Computed band gaps for a set of crystals of three elements

For 9 crystals of three elements, the band gaps were calculated with PBE+D3, using SIESTA. The table collects the results. Before these calculations, all structures were relaxed with a different method, PBEsol. The mean atomic mass is not a calculated result. It follows directly from the formula.

| crystal | structure | band gap (eV) | mean atomic mass (u) |
|---|---|---|---|
| Ga2PN | Pm | 0.000 | 46.11 |
| Hg5Te4S | Imm2 | 0.000 | 154.54 |
| ZnGeN2 | R3m | 0.000 | 41.51 |
| SiPbC2 | R3m | 0.551 | 64.83 |
| ZnIn2Se4 | I-42m | 0.968 | 87.27 |
| Al3In2P5 | Imm2 | 1.271 | 46.55 |
| Ga5AsP4 | R3m | 1.405 | 54.74 |
| MgGeN2 | Pna2_1 | 2.824 | 31.24 |
| SrClF | P6_3/mmc | 5.741 | 47.36 |

For Al3In2P5 and SrClF, the mean atomic masses almost match at 46.55 u and 47.36 u, yet the band gaps are clearly apart, 1.271 eV against 5.741 eV. No clear connection between the mean atomic mass and the band gap appears among these crystals.